### Computed densities of crystals of space group R-3m

Calculations with LDA in VASP were carried out for 9 crystals of space group R-3m. The table lists the resulting densities. The mean atomic mass column was taken from the formula, not from the calculations.

| crystal | density (g/cm³) | mean atomic mass (u) |
|---|---|---|
| RbLuS2 | 5.5 | 81.14 |
| Sb | 6.9 | 121.76 |
| B6As | 3.7 | 19.97 |
| NaAu2 | 13.4 | 138.98 |
| CuO | 7.5 | 39.77 |
| SrSn2As2 | 6.0 | 94.98 |
| NiO2 | 4.9 | 30.23 |
| BiTe | 8.9 | 168.29 |
| Te | 6.9 | 127.60 |

As a rule, where the mean atomic mass was higher, the density was higher too. SrSn2As2 and CuO went against this trend. SrSn2As2 had the higher mean atomic mass of the two (94.98 u against 39.77 u), yet its density was lower: 6.0 g/cm³ against 7.5 g/cm³. The density ranking was explained by volume. SrSn2As2 had heavier atoms than CuO but each occupied more space (26.41 Å³ against 8.78 Å³), and density is mean atomic mass over volume per atom. NaAu2 came out with the highest density, 13.4 g/cm³. At the other end, B6As gave 3.7 g/cm³.